# Electron affinity and minimum direct gap for a set of films with (100) faces

The table below holds the electron affinity and minimum direct gap for 12 films with (100) faces. All values are computed with PBEsol in CP2K. Before these calculations, the crystal structures were relaxed with r2SCAN.

| crystal | crystal structure | film | electron affinity (eV) | minimum direct gap (eV) |
|---|---|---|---|---|
| Zn3TeSeS(100) | Imm2 | 8.1 Å | 3.8 | 1.44 |
| CaCu2O3(100) | Pmmn | 8.1 Å | 3.8 | 0.48 |
| GeSnO4(100) | I-4m2 | 7.8 Å | 5.1 | 1.86 |
| BaCdSbF(100) | P4/nmm | 4.6 Å | 2.9 | 0.67 |
| Al2InSb3(100) | I-4m2 | 8.9 Å | 4.1 | 0.96 |
| MgTaNbO6(100) | P-42_1m | 9.5 Å | 5.2 | 2.83 |
| Li2MgZrO4(100) | I-4m2 | 10.5 Å | 2.3 | 3.11 |
| Ba2SnPbO6(100) | I4/m | 5.9 Å | 4.2 | 1.14 |
| LaCuSeO(100) | P4/nmm | 8.0 Å | 2.2 | 1.42 |
| BaCdAsF(100) | P4/nmm | 4.4 Å | 2.9 | 0.81 |
| ZrHf3O8(100) | Cmmm | 10.3 Å | 4.4 | 2.74 |
| BaClF(100) | P4/nmm | 10.9 Å | 1.1 | 4.97 |

The minimum direct gap is largest for BaClF(100), at 4.97 eV, and smallest for CaCu2O3(100), at 0.48 eV. Knowing the electron affinity of a crystal in this table tells little about its minimum direct gap.